### Computed mean nearest-neighbour distance and density of states near the Fermi level for crystals that contain nitrogen

The mean nearest-neighbour distance and density of states near the Fermi level of 15 crystals that contain nitrogen fill the table below. None of these numbers is measured. CP2K 2026.2 computes them all with PBE.

```
crystal,structure,mean nearest-neighbour distance (Å),DOS within 0.2 eV of the Fermi level (states/eV per atom)
TaNb3As2N2,Pmm2,2.4135,0.2
Zr2HfNbN4,P-6m2,2.2554,0.4
Ti2SiN,R-3m,2.2420,0.7
HfNb3N4,Imm2,2.2132,0.3
Nb2MoCN2,P3m1,2.2059,0.2
Hf2Nb2MoN5,I4mm,2.1961,0.4
ZrTaWN3,P3m1,2.1863,0.5
WMoN2,P-6m2,2.1708,0.6
WN,P6_3/mmc,2.1707,0.3
V3InN4,Pm-3m,2.1668,0.7
Ta5NbN3,Cm,2.1489,0.4
TiWN2,P-6m2,2.1405,0.2
AlGa3AsN3,P3m1,2.0419,0.2
V2N,I4_1/amd,1.9461,0.9
Ni3N,P6_322,1.8905,0.6
```

We find no obvious pattern linking the mean nearest-neighbour distance to the density of states near the Fermi level across the table. The mean nearest-neighbour distance barely separates Nb2MoCN2 (2.2059 Å) from ZrTaWN3 (2.1863 Å). The density of states near the Fermi level does, with 0.2 states/eV per atom against 0.5 states/eV per atom. Between Ni3N, at 1.8905 Å, and TaNb3As2N2, at 2.4135 Å, lie the mean nearest-neighbour distances of all the other crystals.